Calculated electron affinity, ionisation energy and band gap of films that contain arsenic

For 12 films that contain arsenic, the electron affinity, ionisation energy and band gap were calculated with WC, using GPAW. The results are given in the table below. The crystal structures had been relaxed with r2SCAN before these calculations.

<table>
<tr><th>crystal</th><th>crystal structure</th><th>film</th><th>electron affinity (eV)</th><th>ionisation energy (eV)</th><th>band gap (eV)</th></tr>
<tr><td>BeSiAs2(110)</td><td>I-42d</td><td>15.1 Å</td><td>4.77</td><td>5.16</td><td>0.38</td></tr>
<tr><td>CdPbAsP(010)</td><td>Cc</td><td>4.3 Å</td><td>4.27</td><td>5.16</td><td>0.88</td></tr>
<tr><td>Sr3As4(010)</td><td>Fdd2</td><td>4.4 Å</td><td>2.35</td><td>3.39</td><td>1.04</td></tr>
<tr><td>Tl3AsSe2S(010)</td><td>Cm</td><td>14.4 Å</td><td>3.48</td><td>4.48</td><td>1.01</td></tr>
<tr><td>Ga2In3As5(100)</td><td>Imm2</td><td>8.4 Å</td><td>3.84</td><td>4.90</td><td>1.07</td></tr>
<tr><td>B3AsP2(11-20)</td><td>P3m1</td><td>9.8 Å</td><td>4.82</td><td>5.25</td><td>0.43</td></tr>
<tr><td>CuAsS(010)</td><td>Pnma</td><td>5.6 Å</td><td>4.00</td><td>4.90</td><td>0.90</td></tr>
<tr><td>Ga2InAs2P(100)</td><td>Imm2</td><td>8.1 Å</td><td>3.98</td><td>5.13</td><td>1.15</td></tr>
<tr><td>Ga5As2P3(100)</td><td>C2</td><td>17.5 Å</td><td>3.71</td><td>4.76</td><td>1.05</td></tr>
<tr><td>Ga2AsN(11-20)</td><td>R3m</td><td>5.4 Å</td><td>4.55</td><td>4.89</td><td>0.34</td></tr>
<tr><td>CaBe2As2(11-20)</td><td>P-3m1</td><td>3.9 Å</td><td>2.37</td><td>4.54</td><td>2.16</td></tr>
<tr><td>Ga5Sb3As2(100)</td><td>Imm2</td><td>6.3 Å</td><td>4.54</td><td>4.75</td><td>0.21</td></tr>
</table>

The table shows a tendency for the ionisation energy to be higher in crystals whose electron affinity is larger. The tendency does not hold for every pair. For Ga5Sb3As2(100), the electron affinity is larger than for Ga2In3As5(100) (4.54 eV and 3.84 eV), but the ionisation energy is lower (4.75 eV and 4.90 eV).